We consider 10 point defects in crystals that contain arsenic. Their change in volume per atom and distance to the site's neighbours were calculated at the PBE level with SIESTA 5.4.2 and are listed in the table.

```
crystal    crystal structure                      defect  change in volume (%)  mean distance to neighbours (Å)
LaZn2AlAs             P4/nmm                      25% Cd                  4.04                             2.69
Ga2In3As5              I-4m2                      10% Te                  4.22                             2.92
Ga3Sb2As                P3m1  Se-doped, cell of 24 atoms                  1.72                             2.68
Ca2Y2As2C              P-6m2                      25% Se                  0.09                             3.04
Ga4As3P                   Cm                      25% Si                  0.72                             2.45
BaAgAs              P6_3/mmc   S-doped, cell of 24 atoms                 -0.50                             2.77
GaIn2As3               I-4m2                      10% Sn                  1.09                             2.71
AlGaAsN                 P3m1                       25% C                 -9.41                             2.00
Al3Ga4As7                 Cm  Ge-doped, cell of 28 atoms                  1.37                             2.58
In5AsP4                  R3m                       25% S                  3.76                             2.68
```

Among these crystals, Ca2Y2As2C with 25% Se has the largest distance to the site's neighbours, 3.04 Å, and AlGaAsN with 25% C the smallest, 2.00 Å. The data give no clear sign that the distance to the site's neighbours depends on the change in volume per atom. Averaged over the 3 crystals that contain aluminium, the distance to the site's neighbours is 2.42 Å. For the remaining crystals, the average is 2.75 Å.